# Computed mean nearest-neighbour distance and density of states near the Fermi level for crystals of three elements

The table gives the mean nearest-neighbour distance and density of states near the Fermi level calculated for 16 crystals of three elements. The calculations were performed with VASP at the PBEsol level. No calculation is involved in the mean atomic mass, which is fixed by the formula of each compound.

| crystal | mean nearest-neighbour distance (Å) | DOS within 0.2 eV of the Fermi level (states/eV per atom) | mean atomic mass (u) |
|---|---|---|---|
| CoRuMo4 (R-3m) | 2.4698 | 1.40 | 90.6 |
| Mn2FePt (F-43m) | 2.5334 | 1.18 | 90.2 |
| TiPdGe (P4/nmm) | 2.5657 | 0.79 | 75.6 |
| TiCuN2 (P6_3/mmc) | 2.0902 | 0.72 | 34.9 |
| Ta2FeRu (P4/mmm) | 2.6537 | 0.68 | 129.7 |
| Ti2PtW (P4/mmm) | 2.7018 | 0.62 | 118.7 |
| MgNi2Ge (Heusler) | 2.5265 | 0.52 | 53.6 |
| TiTaGe2 (Pmm2) | 2.7056 | 0.45 | 93.5 |
| HfSi2N3 (I4/mmm) | 1.9804 | 0.44 | 46.1 |
| GaSb2As3 (I-4m2) | 2.6035 | 0.29 | 89.7 |
| ZrTiSi2 (Pmn2_1) | 2.5248 | 0.29 | 48.8 |
| BaCu4As2 (R-3m) | 2.5525 | 0.28 | 77.3 |
| Li2AuGe (F-43m) | 2.6609 | 0.25 | 70.9 |
| Zn3Se2S (P-3m1) | 2.5794 | 0.25 | 64.4 |
| Ag5I2N (R-3m) | 2.5587 | 0.19 | 100.9 |
| ZnIn2O4 (I4/mmm) | 1.9675 | 0.09 | 51.3 |

Of all entries, TiTaGe2 shows the largest mean nearest-neighbour distance (2.7056 Å) and ZnIn2O4 the smallest (1.9675 Å). In most cases, the mean nearest-neighbour distance is larger where the mean atomic mass is higher. This tendency does not hold for CoRuMo4 and Zn3Se2S. Although CoRuMo4 has the higher mean atomic mass of the two (90.6 u against 64.4 u), its mean nearest-neighbour distance, 2.4698 Å, is smaller than that of Zn3Se2S, 2.5794 Å.